### Results for crystals that contain chromium: formation energy and maximum atomic spin moment

Using VASP, PBE calculations were carried out for 15 crystals that contain chromium. The table holds their calculated formation energy and maximum atomic spin moment.

```
crystal	structure	formation energy (eV/atom)	max. spin moment of an atom (μB)
Cr3FeCo2O8	R-3m	-1.487	2.83
Y2CrSn8	P4/mmm	-0.247	2.81
CrIrSi	Pnma	-0.504	2.74
VCrO4	I4_1md	-2.168	2.45
Cr3TeO8	Pm	-1.562	2.29
Cr2Fe6P3	Pmmn	-0.358	2.06
TiTa2CrN4	P3m1	-0.797	1.96
CrWN2	P3m1	-0.320	1.83
Nb2Cr2SnC3	P6_3/mmc	-0.050	1.77
Cr4Fe2C	Fd-3m	0.042	1.41
TaCrP	Pnma	-0.675	1.33
NbCr2RuC2	P4mm	0.030	0.51
VCr4SiC	Cmc2_1	-0.236	0.01
TaVCr2Co2	Amm2	-0.112	0.00
Cr3W3B	Fd-3m	0.000	0.00
```

Crystals with a larger maximum atomic spin moment mostly had a lower formation energy. Y2CrSn8 and TiTa2CrN4 went against this tendency. Y2CrSn8 had the larger maximum atomic spin moment (2.81 μB against 1.96 μB), yet its formation energy (−0.247 eV/atom) was higher than that of TiTa2CrN4 (−0.797 eV/atom). With an almost equal maximum atomic spin moment, at 2.83 μB and 2.81 μB, Cr3FeCo2O8 and Y2CrSn8 still differed in the formation energy, at −1.487 eV/atom and −0.247 eV/atom. For the 3 entries that contain oxygen, the mean maximum atomic spin moment came to 2.52 μB. For the others it came to 1.37 μB.